Below are 8 antimony-doped crystals. Their maximum gap near the Fermi level and change in volume per atom were calculated using r2SCAN as implemented in the unnamed plane-wave code.

```
crystal     crystal structure                      defect  max. gap near the Fermi level (eV)  change in volume (%)
Ca2SnO4                  Pbam  Sb-doped, cell of 28 atoms                                2.85                   1.1
HfSn3O8                  C222  Sb-doped, cell of 48 atoms                                2.79                   0.7
ZrTiPb2O6                P4mm  Sb-doped, cell of 40 atoms                                2.36                   0.3
Zn2GeSnO6                  R3  Sb-doped, cell of 40 atoms                                1.78                   3.4
SiS2                    I-42d  Sb-doped, cell of 24 atoms                                1.22                   5.1
Li3Bi                   Fm-3m  Sb-doped, cell of 32 atoms                                0.75                  -0.9
ThS2                     Pnma  Sb-doped, cell of 24 atoms                                0.59                   3.2
Ga2Ag2Te3S                 C2  Sb-doped, cell of 32 atoms                                0.48                  -0.1
```

In this table there is no clear relation between change in volume per atom and maximum gap near the Fermi level. Sb-doped SiS2 has the largest change in volume per atom in the table (5.1 %), and Sb-doped Li3Bi the smallest change in volume per atom (-0.9 %). The 3 crystals that contain sulfur have a mean change in volume per atom of 2.7 %, against 0.9 % for the rest.